Table of density, lattice parameter c and mean nearest-neighbour distance: crystals of the NiAs type that contain antimony

Using CP2K 2026.2 at the LDA level, I obtained the density, lattice parameter c and mean nearest-neighbour distance of 7 crystals of the NiAs type that contain antimony, as listed below.

| crystal | density (g/cm³) | c (Å) | mean nearest-neighbour distance (Å) |
|---|---|---|---|
| TiSb | 6.76 | 6.1742 | 2.75 |
| InSb | 7.20 | 7.2648 | 3.01 |
| CrSb | 7.59 | 5.7179 | 2.68 |
| MoSb | 8.75 | 5.1674 | 2.69 |
| FeSb | 8.86 | 4.9191 | 2.53 |
| NiSb | 9.04 | 5.0038 | 2.54 |
| CoSb | 9.32 | 5.1010 | 2.55 |

The density and the lattice parameter c tend to move in opposite directions: where the density is higher, the lattice parameter c is mostly smaller. The tendency does not hold for CoSb and FeSb: although the density of CoSb (9.32 g/cm³) is higher than that of FeSb (8.86 g/cm³), the lattice parameter c of CoSb (5.1010 Å) is larger than that of FeSb (4.9191 Å). LDA usually gives volumes slightly smaller than measured, and so densities slightly too high.